## Band gaps of crystals of space group I4/mmm that contain sulfur

For 8 crystals of space group I4/mmm that contain sulfur, the band gaps were calculated with SCAN, using VASP, and the results are collected in the following table. Relaxation of the crystal structures was carried out in advance with PBE. Unlike the other quantities, the mean atomic mass is not calculated but derived from the chemical formula.

| crystal | band gap (eV) | mean atomic mass (u) |
|---|---|---|
| Mg2HgSn2S5 | 0.000 | 64.7 |
| Ge2SnS3 | 0.000 | 60.0 |
| Zr2HfS6 | 0.000 | 61.5 |
| Mg2Sn2PbS5 | 0.179 | 65.4 |
| SrMg2Sn2S5 | 0.369 | 53.4 |
| ZnPb2S3 | 0.567 | 96.0 |
| Pb5Te4S | 0.620 | 157.8 |
| Bi2SO2 | 1.033 | 96.4 |

The mean band gap is 0.137 eV among the 4 crystals that contain tin and 0.555 eV among those that do not. In general, the mean atomic mass increases with the band gap, although the correspondence is not strict. SrMg2Sn2S5 departs from this trend. Its band gap is larger than that of Mg2HgSn2S5 (0.369 eV against 0.000 eV), yet its mean atomic mass is lower (53.4 u against 64.7 u).